**Linear thermal expansion coefficient at 300 K and elastic constant C12 for a set of crystals of the Cu3Au type**

Listed are 15 crystals of the Cu3Au type and their linear thermal expansion coefficient at 300 K and elastic constant C12. The calculations used PET-OMAD-S and were carried out in UPET.

| crystal | linear thermal expansion at 300 K (×10⁻⁶/K) | C12 (GPa) |
|---|---|---|
| Pd3Pt | 11 | 202.40 |
| YPt3 | 11 | 138.17 |
| SrBi3 | 23 | 38.74 |
| ZrPt3 | 9 | 162.53 |
| Cu3Sn | 24 | 92.36 |
| ZrHg3 | 16 | 89.36 |
| AgMo3 | 10 | 205.06 |
| Ni3Si | 10 | 184.93 |
| Pt3Sn | 11 | 173.16 |
| HfAl3 | 14 | 84.21 |
| NbIr3 | 6 | 209.54 |
| LiAl3 | 15 | 32.53 |
| Sc3In | 21 | 40.80 |
| TiZn3 | 18 | 75.54 |
| Cu3Au | 17 | 130.96 |

The elastic constant C12 mostly runs against the linear thermal expansion coefficient at 300 K. A larger linear thermal expansion coefficient at 300 K usually comes with a lower elastic constant C12. Compare Cu3Sn with LiAl3. With 24 ×10⁻⁶/K against 15 ×10⁻⁶/K, Cu3Sn has the larger linear thermal expansion coefficient at 300 K. Its elastic constant C12, however, is higher, at 92.36 GPa against 32.53 GPa. Likewise, Pd3Pt has a larger linear thermal expansion coefficient at 300 K than ZrPt3 (11 ×10⁻⁶/K against 9 ×10⁻⁶/K), while its elastic constant C12 is higher (202.40 GPa against 162.53 GPa). The 4 crystals that contain platinum have a mean elastic constant C12 of 169.06 GPa. For the others, the mean is 107.64 GPa.